Density, formation energy and volume per atom for crystals of space group Pmm2 that contain nitrogen: calculated values

The table below lists density, formation energy and volume per atom for 16 crystals of space group Pmm2 that contain nitrogen, all calculated with PBEsol in VASP. Not every crystal in this list is known to be makeable, and some exist only on paper. Calculations of this kind cannot settle that.

| crystal | density (g/cm³) | formation energy (eV/atom) | volume per atom (Å³) |
|---|---|---|---|
| BC2N | 3.472 | -0.2615 | 5.839 |
| VCrN2 | 6.738 | -1.0922 | 8.068 |
| Cr2RuMoN4 | 8.317 | -0.3296 | 8.911 |
| HfVMo2N4 | 10.128 | -1.0212 | 9.783 |
| HfNb2VN4 | 9.639 | -1.4245 | 10.148 |
| TiTaNbN3 | 9.784 | -1.4459 | 10.289 |
| Al7GaN8 | 3.632 | -1.3872 | 10.592 |
| YSc3Al2N6 | 4.596 | -1.6570 | 10.891 |
| Al3BAs2N2 | 4.106 | -0.3860 | 13.631 |
| GaIn7N8 | 6.837 | -0.0735 | 14.959 |
| In4PN3 | 6.285 | 0.0219 | 17.577 |
| In4AsN3 | 6.636 | 0.0543 | 18.025 |
| Ga6As4PN | 5.272 | -0.2725 | 20.026 |
| AlIn3Sb2N2 | 6.090 | 0.0459 | 21.916 |
| AlIn5As4N2 | 5.827 | -0.1006 | 22.057 |
| In6As4PN | 5.677 | -0.0983 | 25.192 |

For these crystals, the density does not follow the volume per atom in any consistent way. A useful relation: density equals mean atomic mass over volume per atom. If the mass is in u and the volume in Å³, the factor 1.6605 converts the ratio to g/cm³. The density runs from 3.472 g/cm³ for BC2N up to 10.128 g/cm³ for HfVMo2N4. Taking the 3 crystals that contain vanadium on their own gives a mean density of 8.835 g/cm³, against 5.887 g/cm³ for the others.